Calculated maximum zone-centre phonon frequency without LO shift, shear modulus and elastic constant C13 of crystals that contain cobalt

We calculate the maximum zone-centre phonon frequency without LO shift, shear modulus and elastic constant C13 of 10 crystals that contain cobalt with SevenNet-l3i5, using SevenNet 0.13.0, and collect the results in the table below.

```
crystal,"max. phonon at Γ, no LO shift (cm⁻¹)",shear modulus (GPa),C13 (GPa)
Co3Ni3Ru2 (P-4m2),294,104,193.66
Co2NiPt (P4/mmm),262,96,176.14
MnFeCo3Ni3 (P-4m2),271,87,164.12
Co3Ni3Cu2 (P-4m2),283,81,170.34
Ti3Co8Mo (R3m),373,78,147.65
MnFeCo6 (P4/mmm),295,76,166.71
Co3Ni2Ag (P-3m1),348,66,84.64
MnCoNi3Pd3 (P-4m2),262,66,154.03
CoNi2Cu2 (R3m),312,64,136.35
CoCuSi2As2 (R3m),376,24,108.20
```

Separating the 7 crystals that contain nickel from the rest gives mean values of maximum zone-centre phonon frequency without LO shift of 290 cm⁻¹ and 348 cm⁻¹, respectively. In most cases, the crystal with the higher maximum zone-centre phonon frequency without LO shift has the lower elastic constant C13. Co3Ni3Ru2 departs from this trend: its maximum zone-centre phonon frequency without LO shift is higher than that of MnCoNi3Pd3 (294 cm⁻¹ against 262 cm⁻¹), yet its elastic constant C13 is higher (193.66 GPa against 154.03 GPa).